# Volume per atom and density of states near the Fermi level of crystals of four elements

This table gives volume per atom and density of states near the Fermi level for 11 crystals of four elements. The values are not measured. They were calculated with PBE, using SIESTA.

```
crystal     structure  volume per atom (Å³)  DOS within 0.2 eV of the Fermi level (states/eV per atom)
Ca2Hg2SbAs       P4mm                30.847                                                      0.169
Li2Cd4NiPt       R-3m                16.454                                                      0.372
Zr3Ru2WSi3       Amm2                16.341                                                      0.390
Sr2IrSnO6      P4/mmm                13.466                                                      0.413
TaMo2C2N        P-3m1                10.704                                                      0.486
TiAlCoIr         Pmmm                13.623                                                      0.552
Nb4Ru2CN        P-3m1                13.916                                                      0.704
Ti2TaPdSi4       Pmmm                15.016                                                      0.716
Sr2RhS2O2      I4/mmm                18.058                                                      0.749
Hf2TaWN2         P4mm                14.546                                                      0.863
Ti4Ta2CN        P-3m1                14.242                                                      1.020
```

- The highest density of states near the Fermi level in the table belongs to Ti4Ta2CN (1.020 states/eV per atom), and the lowest to Ca2Hg2SbAs (0.169 states/eV per atom).
- The density of states near the Fermi level does not follow the volume per atom in any clear way for these crystals.
- The 4 crystals that contain tantalum have a mean density of states near the Fermi level of 0.771 states/eV per atom. The mean for the other crystals is 0.478 states/eV per atom.

With PBE, calculated volumes tend to be slightly too large. As a result, the densities come out slightly too low.